A table of volume per atom and density for crystals of space group P4/mmm

Using PBE in the unnamed code, we obtained the volume per atom and density of 21 crystals of space group P4/mmm. The table shows them. The column for mean atomic mass is derived from the formula rather than calculated.

```
crystal  volume per atom (Å³)  density (g/cm³)  mean atomic mass (u)
Na3Sc                    31.8             1.49                 28.48
BeS                      13.5             2.53                 20.54
ScSi2                    20.2             2.77                 33.71
Mg2Ge2N                  22.1             3.13                 41.58
GaAs5                    32.0             3.85                 74.06
Mg5ZnO6                   9.7             4.03                 23.57
Sc2ICl                   23.2             4.51                 63.07
GaSnH3                   12.0             5.31                 38.29
Zn5O                     17.6             5.39                 57.15
GaBiSe4                  30.4             5.41                 99.10
InP                      22.0             5.50                 72.90
KRu                      20.4             5.72                 70.08
Zr2Cl                    21.0             5.75                 72.63
SnPb5S6                  26.8             6.96                112.26
Ag3Sb2                   24.7             7.64                113.43
NaTa                     21.6             7.84                101.97
GaMo                     15.3             8.99                 82.84
Hf3Ta2F                  18.9            13.44                152.73
Ta5F2                    15.5            14.45                134.68
YW3                      18.1            14.70                160.11
Os                       16.9            18.67                190.23
```

The volume per atom ranges from 9.7 Å³ for Mg5ZnO6 to 32.0 Å³ for GaAs5. Density and volume per atom vary without a clear pattern across the table.

The density follows from two quantities: the mean atomic mass and the volume per atom. Their ratio, in u per Å³, times 1.6605 gives the density in g/cm³. Zn5O and GaBiSe4 have nearly the same density, 5.39 g/cm³ and 5.41 g/cm³. Their volumes per atom differ clearly: 17.6 Å³ and 30.4 Å³.